A table of minimum direct gap, electron affinity and ionisation energy for films with (111) faces

Here we have 13 films with (111) faces, and for each one the minimum direct gap, electron affinity and ionisation energy were calculated with PBE, using Quantum ESPRESSO 7.5.

| crystal | crystal structure | film | minimum direct gap (eV) | electron affinity (eV) | ionisation energy (eV) |
|---|---|---|---|---|---|
| CaF2(111) | fluorite | 15.9 Å | 6.875 | 1.4 | 8.06 |
| BaCl2(111) | fluorite | 8.5 Å | 5.452 | 1.8 | 7.07 |
| Cs2SnCl6(111) | Fm-3m | 12.4 Å | 2.745 | 4.1 | 6.85 |
| Rb2TiCl6(111) | Fm-3m | 5.9 Å | 2.310 | 4.5 | 6.78 |
| Sr3H4Cl2(111) | – | 10 Å, Cl at the surface | 3.391 | 4.3 | 6.41 |
| Cd3H2F4(111) | – | 10 Å, H at the surface | 2.354 | 3.4 | 5.59 |
| MgTe2(111) | Pa-3 | 12.3 Å | 0.733 | 4.9 | 5.57 |
| Si4Br(111) | – | 13 Å, H-capped, Br at the surface | 1.485 | 4.5 | 5.36 |
| Si(111) | diamond | 6.3 Å, H-capped | 1.940 | 3.5 | 4.94 |
| Si4H(111) | – | 13 Å, H-capped, H at the surface | 1.670 | 3.8 | 4.79 |
| Ge(111) | diamond | 16.6 Å, H-capped | 0.160 | 4.3 | 4.42 |
| SrH2(111) | fluorite | 10.2 Å | 2.976 | 2.5 | 4.18 |
| C(111) | diamond | 10.3 Å, H-capped | 2.781 | 0.8 | 3.62 |

If you run down the column, CaF2(111) has the largest minimum direct gap at 6.875 eV, and Ge(111) has the smallest at 0.160 eV. If you sort by electron affinity, the minimum direct gaps tend to drop as you go, so a larger electron affinity mostly goes with a smaller minimum direct gap. Compare Sr3H4Cl2(111) with Cd3H2F4(111). The electron affinity is larger for Sr3H4Cl2(111) (4.3 eV against 3.4 eV), but the minimum direct gap of Sr3H4Cl2(111) is larger (3.391 eV against 2.354 eV). Likewise, if you compare BaCl2(111) with C(111), you find that the electron affinity of BaCl2(111) is larger, at 1.8 eV versus 0.8 eV, but the minimum direct gap of BaCl2(111) (5.452 eV) is larger than that of C(111) (2.781 eV).